Here you find 7 crystals that contain aluminium. For each of them, the minimum direct gap, formation energy and density were calculated with r2SCAN in the unnamed code, and the table shows the results.

| crystal | minimum direct gap (eV) | formation energy (eV/atom) | density (g/cm³) |
|---|---|---|---|
| Al2SiGeO7 (Cm) | 4.552 | −2.7704 | 3.9 |
| LiAlSe2 (I-42d) | 3.540 | −1.2678 | 3.4 |
| YAl2InO6 (Cm) | 3.452 | −2.9064 | 5.2 |
| Sc3AlGa2N6 (Cm) | 2.618 | −1.3813 | 4.3 |
| Al7As6P (R3) | 2.369 | −0.6485 | 3.5 |
| Al2In3P5 (I-4m2) | 1.659 | −0.5054 | 3.9 |
| Al2In2BiP3 (Amm2) | 0.439 | −0.3229 | 4.7 |

The largest minimum direct gap in the table belongs to Al2SiGeO7 and the smallest minimum direct gap to Al2In2BiP3. The formation energy and the minimum direct gap tend to move in opposite directions in this table, although not every pair of crystals follows the pattern. Al2SiGeO7 and YAl2InO6 go against this tendency. The formation energy is −2.7704 eV/atom for Al2SiGeO7 and −2.9064 eV/atom for YAl2InO6, so it is higher for Al2SiGeO7, but the minimum direct gap of Al2SiGeO7 is larger: 4.552 eV compared with 3.452 eV. The 3 crystals that contain phosphorus have a mean minimum direct gap of 1.489 eV, the others one of 3.540 eV.

Whether all of these crystals can be made is not something these calculations can show. Some exist only as computed structures.